### Calculation of basal-plane Drude plasma energy, Poisson's ratio and Debye temperature for crystals of space group P-3m1

The basal-plane Drude plasma energy, Poisson's ratio and Debye temperature of 10 crystals of space group P-3m1 have been calculated with r2SCAN, using the unnamed plane-wave code. The results are collected in the following table.

```
crystal   basal-plane Drude plasma energy (eV)  Poisson's ratio  elastic Debye temperature (K)
HfTi2C3                                    3.7           0.2022                            724
HfTa2C3                                    6.3           0.2027                            591
TiNb2C3                                    6.1           0.2122                            821
Zr2HfCN2                                   6.8           0.2178                            624
Hf2NbCN2                                   6.9           0.2308                            579
Zr2HfN3                                    8.4           0.2487                            601
LaMg2Ge2                                   4.3           0.2841                            291
NiAgSn2                                    7.1           0.3164                            258
CuPdSn2                                    7.9           0.3467                            249
PdPtSn2                                    8.0           0.3607                            232
```

A tendency is seen for the Poisson's ratio to rise with the basal-plane Drude plasma energy: a higher basal-plane Drude plasma energy mostly goes with a higher Poisson's ratio. An exception is found in Zr2HfCN2 and LaMg2Ge2: the basal-plane Drude plasma energy of Zr2HfCN2 is higher (6.8 eV against 4.3 eV), yet its Poisson's ratio is lower (0.2178 against 0.2841). For the 3 entries that contain tin, the mean basal-plane Drude plasma energy comes to 7.7 eV. The other entries give a mean of 6.1 eV. The basal-plane Drude plasma energy ranges from 3.7 eV for HfTi2C3 to 8.4 eV for Zr2HfN3.